A look at maximum instantaneous d-shell moment and Sommerfeld coefficient in crystals that contain tantalum

None of the values below were measured. The maximum instantaneous d-shell moment and Sommerfeld coefficient of these 10 crystals that contain tantalum were calculated with PBEsol+DMFT in w2dynamics. Before these calculations, the crystal structures had been relaxed with r2SCAN. The DMFT results are for the paramagnetic state at 600 K. Unlike the other columns, the mean atomic mass needs no calculation, since the formula alone fixes it.

```
crystal    structure  mean atomic mass (u)  max. instantaneous moment of a d shell (μB)  Sommerfeld coefficient γ (mJ/(K²·mol of atoms))
Ca2TaFeO6     P4/mmm                    41                                         4.64                                              0.3
TiTaSi4         F222                    57                                         1.63                                              0.6
TiTaCN          Pmm2                    64                                         1.51                                              2.1
TaNbC2          R-3m                    74                                         1.66                                              0.8
Ta2VC3         P-3m1                    75                                         1.77                                              1.1
TaWMoP3           R3                    92                                         1.73                                              1.2
TaWMoAs3          R3                   114                                         1.77                                              1.5
Ta2Mo3        I4/mmm                   130                                         1.74                                              1.4
Ta3Nb          Fm-3m                   159                                         1.73                                              3.3
Ta3Mo           Cmcm                   160                                         1.73                                              2.3
```

Ta3Nb tops the list for Sommerfeld coefficient with 3.3 mJ/(K²·mol of atoms), while Ca2TaFeO6 comes last with 0.3 mJ/(K²·mol of atoms). By and large, the larger the Sommerfeld coefficient, the higher the mean atomic mass. Not every pair fits. With a Sommerfeld coefficient of 2.1 mJ/(K²·mol of atoms), TiTaCN is ahead of TaWMoP3 at 1.2 mJ/(K²·mol of atoms), but its mean atomic mass of 64 u is lower than the 92 u of TaWMoP3.